Table of mean nearest-neighbour distance and surface energy: films with (100) faces

This table holds the mean nearest-neighbour distance and surface energy of 12 films with (100) faces. All values were computed in SevenNet 0.13.0 at the SevenNet-0 level.

| crystal | crystal structure | film | mean nearest-neighbour distance (Å) | surface energy (J/m²) |
|---|---|---|---|---|
| Ag2HgGeSe4(100) | I-42m | 14.7 Å | 2.4910 | 0.26 |
| CrWSi4(100) | Cmmm | 6.6 Å | 2.4833 | 1.48 |
| HfNiSi2(100) | Pmn2_1 | 5.7 Å | 2.4468 | 1.18 |
| VNi3(100) | I4/mmm | 5.2 Å | 2.4347 | 2.28 |
| GaIn2P3(100) | Imm2 | 8.1 Å | 2.4277 | 0.55 |
| MgZn3S4(100) | Pmn2_1 | 9.6 Å | 2.3311 | 0.47 |
| Ga2BSb2As(100) | Imm2 | 5.9 Å | 2.2794 | 0.32 |
| YInN2(100) | P4/nmm | 6.9 Å | 2.2493 | 1.43 |
| Nb2CN(100) | Imm2 | 7.4 Å | 2.1523 | 1.98 |
| TiO(100) | C2/m | 16.7 Å | 2.0154 | 1.15 |
| CoB(100) | Pnma | 7.7 Å | 1.9499 | 2.59 |
| GeO2(100) | rutile | 11.2 Å | 1.8788 | 0.78 |

In this table the surface energy and the mean nearest-neighbour distance show no clear relation. No crystal here has a mean nearest-neighbour distance above that of Ag2HgGeSe4(100), which is 2.4910 Å, and none has one below that of GeO2(100), which is 1.8788 Å.